# Crystals that contain manganese: degree of spin polarisation near the Fermi level, maximum atomic spin moment and density of states near the Fermi level

Calculations with LAK in VASP provided the degree of spin polarisation near the Fermi level, maximum atomic spin moment and density of states near the Fermi level for the 9 crystals that contain manganese in the following table. Before these calculations, all structures had been relaxed with PBEsol. Unlike the other columns, the mean atomic mass follows from the formula alone and was not calculated. Some of these crystals exist only on paper, and calculations like these cannot tell which of them can be made.

| crystal | structure | mean atomic mass (u) | degree of spin polarisation (%) | max. spin moment of an atom (μB) | DOS within 0.2 eV of the Fermi level (states/eV per atom) |
|---|---|---|---|---|---|
| MnAlBi2O6 | R3 | 60 | 100 | 3.8 | 0.299 |
| K2LiMnF6 | Fm-3m | 25 | 100 | 3.8 | 0.440 |
| Mn3Zn4Cu | Cmmm | 61 | 39 | 3.6 | 0.530 |
| MnCoNi5Pd | Pmm2 | 64 | 62 | 3.6 | 0.740 |
| MnFeGe | P6_3/mmc | 61 | 67 | 3.3 | 0.958 |
| LuScMn2O6 | P-3m1 | 43 | 100 | 3.7 | 0.051 |
| K2MnCuF6 | Fm-3m | 31 | 100 | 4.3 | 0.208 |
| Mn3ZnC | Pm-3m | 48 | 3 | 3.2 | 0.453 |
| MnCrB8 | P2/m | 19 | 10 | 0.9 | 0.090 |

In general, a larger maximum atomic spin moment goes with a higher degree of spin polarisation near the Fermi level in this table, though not in every case. For Mn3Zn4Cu and MnFeGe, the tendency is reversed. Although Mn3Zn4Cu has the larger maximum atomic spin moment (3.6 μB against 3.3 μB), its degree of spin polarisation near the Fermi level of 39 % is lower than that of MnFeGe, 67 %.